This entry collects the minimum direct gap and mean nearest-neighbour distance of 14 crystals that contain gallium. All values come from LDA calculations run in CP2K.

<table>
<tr><th>crystal</th><th>structure</th><th>minimum direct gap (eV)</th><th>mean nearest-neighbour distance (Å)</th></tr>
<tr><td>ScGaB2N4</td><td>Amm2</td><td>2.0</td><td>1.705</td></tr>
<tr><td>Al2GaBN4</td><td>Pm</td><td>4.0</td><td>1.725</td></tr>
<tr><td>Al4GaInN6</td><td>Cm</td><td>2.6</td><td>1.898</td></tr>
<tr><td>Ga3AlN4</td><td>Cm</td><td>2.5</td><td>1.907</td></tr>
<tr><td>AlGaAg2O4</td><td>P-3m1</td><td>2.3</td><td>1.976</td></tr>
<tr><td>GaAgO2</td><td>R-3m</td><td>1.9</td><td>2.006</td></tr>
<tr><td>Sc2GaInO6</td><td>P-3m1</td><td>2.2</td><td>2.043</td></tr>
<tr><td>AlGa2N3</td><td>Immm</td><td>1.3</td><td>2.053</td></tr>
<tr><td>Sc4GaN5</td><td>C2/m</td><td>1.2</td><td>2.179</td></tr>
<tr><td>YSc3Ga3N7</td><td>R3m</td><td>1.2</td><td>2.179</td></tr>
<tr><td>GaInBP3</td><td>Imm2</td><td>0.3</td><td>2.218</td></tr>
<tr><td>AlGa2P3</td><td>P3m1</td><td>1.9</td><td>2.341</td></tr>
<tr><td>Al3Ga2P5</td><td>C2</td><td>2.0</td><td>2.346</td></tr>
<tr><td>GaIn2P3</td><td>Cm</td><td>0.6</td><td>2.415</td></tr>
</table>

The minimum direct gap ranges from 0.3 eV for GaInBP3 to 4.0 eV for Al2GaBN4. Crystals with a larger minimum direct gap tend to have a smaller mean nearest-neighbour distance, though the trend is not strict. Not every pair follows it, however. For Al3Ga2P5 the minimum direct gap is 2.0 eV and for AlGa2N3 it is 1.3 eV, so Al3Ga2P5 has the larger minimum direct gap, but its mean nearest-neighbour distance of 2.346 Å is larger than the 2.053 Å found for AlGa2N3. Ga3AlN4 and ScGaB2N4 likewise run against the tendency, since Ga3AlN4 combines the larger minimum direct gap of the two, 2.5 eV versus 2.0 eV, with a mean nearest-neighbour distance of 1.907 Å that is larger than the 1.705 Å found for ScGaB2N4. Separating out the 7 crystals that contain aluminium gives a mean minimum direct gap of 2.4 eV for that group and 1.3 eV for the remainder. These results say nothing about whether each crystal can be made, and some of the structures exist only on paper.